## Calculated density of states near the Fermi level and substitution energy of antimony-doped crystals

The following table contains calculated density of states near the Fermi level and substitution energy for 13 antimony-doped crystals. The calculations used PBE as implemented in SIESTA.

| crystal | crystal structure | defect | DOS within 0.4 eV of the Fermi level (states/eV per atom) | substitution energy (eV) |
|---|---|---|---|---|
| Si6SnC | R3m | Sb-doped, cell of 32 atoms | 0.13 | -1.7 |
| Li3Ag3Sn2 | Pmm2 | Sb-doped, cell of 32 atoms | 0.26 | -0.2 |
| GePb | zinc blende | Sb-doped, cell of 32 atoms | 0.17 | -0.1 |
| In | fcc | Sb-doped, cell of 27 atoms | 0.45 | 0.0 |
| CuAsS | Pnma | Sb-doped, cell of 24 atoms | 0.08 | 0.1 |
| Ge2Sn3C | P3m1 | Sb-doped, cell of 24 atoms | 0.18 | 0.2 |
| HfCdAu2Sn2 | R3m | Sb-doped, cell of 24 atoms | 0.34 | 0.4 |
| Si3Ge | R-3 | Sb-doped, cell of 32 atoms | 0.19 | 0.5 |
| ZrHfAs2 | P-6m2 | Sb-doped, cell of 32 atoms | 0.33 | 0.9 |
| BeGeAs2 | R3m | Sb-doped, cell of 28 atoms | 0.11 | 1.1 |
| Mg2SnPCl3 | P4/mmm | Sb-doped, cell of 28 atoms | 0.16 | 1.2 |
| Pt3IrSi4 | Pm | Sb-doped, cell of 32 atoms | 0.25 | 1.9 |
| TiCrO4 | Cmmm | Sb-doped, cell of 24 atoms | 0.25 | 5.9 |

The density of states near the Fermi level is highest for Sb-doped In, at 0.45 states/eV per atom, and lowest for Sb-doped CuAsS, at 0.08 states/eV per atom. In this table the substitution energy and the density of states near the Fermi level show no clear relation. The defects considered are neutral. Their energies are given with respect to exchange of atoms with the pure elements.